### Crystals that contain lead, bulk modulus, band gap, longitudinal speed of sound and elastic constant C13

For each of 10 crystals that contain lead, the bulk modulus, band gap, longitudinal speed of sound and elastic constant C13 were calculated with r2SCAN, using GPAW 26.7.0, and are entered in the table.

```
crystal     structure  bulk modulus (GPa)  band gap (eV)  longitudinal speed of sound (km/s)  C13 (GPa)
NaPb           P4/mmm                  28            0.0                                 2.7         16
BaPb2       CdI2 type                  33            0.0                                 2.6         24
SrPb2       CdI2 type                  34            0.0                                 2.6         24
SiPb3           P-4m2                  37            0.0                                 2.6         31
MgSnPbTe3        P3m1                  45            0.3                                 3.5         33
Pb3TeSeS         P3m1                  49            0.8                                 3.3         37
Ga2CdPbAs4      I-42m                  60            0.0                                 4.1         46
MgSnPbS3         P3m1                  65            0.3                                 4.5         47
Rh3Pb2Te2        R-3m                  79            0.0                                 3.5         51
Si2PbC3        P6_3mc                 170            0.8                                 7.2         54
```

The elastic constant C13 broadly follows the longitudinal speed of sound: a higher longitudinal speed of sound usually comes with a higher elastic constant C13. NaPb goes against this: its longitudinal speed of sound is higher than that of SiPb3 (2.7 km/s against 2.6 km/s), yet its elastic constant C13 of 16 GPa is lower than the 31 GPa of SiPb3.